Values of density, formation energy and mean nearest-neighbour distance for 9 crystals of space group I4/mmm that contain tin are given below. They were computed with UPET 0.3.1 using PET-OMat-S. The column for mean atomic mass is computed from the formula alone.

| crystal | density (g/cm³) | mean atomic mass (u) | formation energy (eV/atom) | mean nearest-neighbour distance (Å) |
|---|---|---|---|---|
| InCu4Sn2Sb | 7.51 | 91.02 | 0.20 | 2.7051 |
| InAg4Sn2Sb | 7.60 | 113.19 | 0.16 | 2.9066 |
| CuSn2 | 7.55 | 100.32 | 0.09 | 2.8845 |
| InPd4Sn2Sb | 8.86 | 112.46 | -0.25 | 2.7487 |
| Sn4PbTe5 | 6.56 | 132.00 | -0.32 | 3.1959 |
| Zn4SnSe5 | 6.08 | 77.51 | -0.37 | 2.6464 |
| Sn4PbS5 | 5.50 | 84.23 | -0.45 | 2.8876 |
| Sn4PbSe5 | 6.33 | 107.69 | -0.46 | 3.0079 |
| YScSn | 5.24 | 84.19 | -0.67 | 3.1075 |

The highest formation energy in the table is that of InCu4Sn2Sb (0.20 eV/atom), the lowest that of YScSn (-0.67 eV/atom). A higher density mostly goes with a higher formation energy. The tendency does not hold for InPd4Sn2Sb compared with InCu4Sn2Sb. Although InPd4Sn2Sb has the higher density (8.86 g/cm³, against 7.51 g/cm³ for InCu4Sn2Sb), its formation energy of -0.25 eV/atom is lower than the 0.20 eV/atom of InCu4Sn2Sb. Series with one element changing down a group: Sn4PbS5 -0.45 eV/atom, Sn4PbSe5 -0.46 eV/atom, Sn4PbTe5 -0.32 eV/atom. Formation energy is not monotonic.